**Net spin moment per atom and formation energy of crystals of four elements**

Listed here are 11 crystals of four elements with their net spin moment per atom and formation energy, as calculated with PBE in SIESTA 5.4.2. Unlike the other columns, the mean atomic mass comes from the formula and not from any calculation.

| crystal | net moment per atom (μB) | mean atomic mass (u) | formation energy (eV/atom) |
|---|---|---|---|
| Fe2Ni2PdPt3 (Pmm2) | 1.2 | 115.1 | −0.19 |
| MnCoNiPt (P4mm) | 1.4 | 91.9 | −0.03 |
| MnFeNiCu (Pmmm) | 1.6 | 58.3 | 0.08 |
| Mn6Cd2CN (P4/mmm) | 1.8 | 58.0 | −0.11 |
| MnAgAsS3 (Cc) | 0.8 | 55.7 | −0.30 |
| Al6Co3AgRu2 (P-3m1) | 0.1 | 54.1 | −0.47 |
| LuMnCoO4 (R3m) | 1.0 | 50.4 | −2.08 |
| Ti2NbAl3Co2 (Pmm2) | 0.2 | 48.4 | −0.35 |
| MnSnSb2O8 (C2/m) | 0.4 | 45.4 | −1.15 |
| ZrMn2WO8 (Amm2) | 0.7 | 42.7 | −2.14 |
| MgMnZnN3 (Cc) | 0.3 | 31.1 | −0.52 |

A higher mean atomic mass mostly goes with a larger net spin moment per atom in this table. The net spin moment per atom of Al6Co3AgRu2 is smaller than that of ZrMn2WO8 (0.1 μB against 0.7 μB), even though Al6Co3AgRu2 has the higher mean atomic mass (54.1 u against 42.7 u).

Likewise, Fe2Ni2PdPt3 runs against the tendency when set beside Mn6Cd2CN: its mean atomic mass is higher (115.1 u against 58.0 u), while its net spin moment per atom is smaller (1.2 μB against 1.8 μB). The 3 crystals that contain nickel have a mean net spin moment per atom of 1.4 μB. The others average 0.7 μB. Calculations of this kind do not show whether all of these crystals can be made, and some of them exist only on paper.